For 14 films with (10-10) faces, the electron affinity, mean nearest-neighbour distance and band gap given below were calculated with r2SCAN using the unnamed plane-wave code.

| crystal | crystal structure | film | electron affinity (eV) | mean nearest-neighbour distance (Å) | band gap (eV) |
|---|---|---|---|---|---|
| AlGaInAs3(10-10) | P6_3mc | 3.5 Å | 3.434 | 2.4313 | 1.90 |
| CdSe(10-10) | wurtzite | 15.2 Å | 4.508 | 2.6145 | 1.45 |
| AlAs(10-10) | wurtzite | 3.5 Å | 2.975 | 2.3850 | 2.94 |
| MgTe(10-10) | NiAs type | 14.5 Å | 4.198 | 2.9318 | 1.75 |
| MgZnSe2(10-10) | R-3m | 4.4 Å | 4.266 | 2.4504 | 0.31 |
| AlN(10-10) | wurtzite | 8.1 Å | 2.715 | 1.8167 | 3.08 |
| Al3In3SbAs3P2(10-10) | P31m | 12.4 Å | 3.823 | 2.4569 | 1.48 |
| Ga2InP3(10-10) | P6_3mc | 10.2 Å | 3.905 | 2.3685 | 1.35 |
| GaP(10-10) | wurtzite | 6.6 Å | 3.775 | 2.2942 | 1.76 |
| CsIBr2(10-10) | R-3m | 7.4 Å | 4.055 | 2.9533 | 2.11 |
| CsCaBr3(10-10) | P6_3/mmc | 13.4 Å | 1.461 | 3.0549 | 4.93 |
| InN(10-10) | wurtzite | 12.4 Å | 4.860 | 2.1122 | 0.36 |
| BN(10-10) | wurtzite | 6.6 Å | 1.028 | 1.4174 | 4.86 |
| Mg2Zn3CdO6(10-10) | P31m | 9.9 Å | 3.874 | 1.9417 | 2.05 |

Comparing any two crystals, the one with the larger band gap usually has the smaller electron affinity. CsIBr2(10-10) and Al3In3SbAs3P2(10-10) go against this tendency: CsIBr2(10-10) has the larger band gap (2.11 eV against 1.48 eV), yet its electron affinity, 4.055 eV, is larger than that of Al3In3SbAs3P2(10-10), 3.823 eV. The electron affinity ranges from 1.028 eV for BN(10-10) to 4.860 eV for InN(10-10).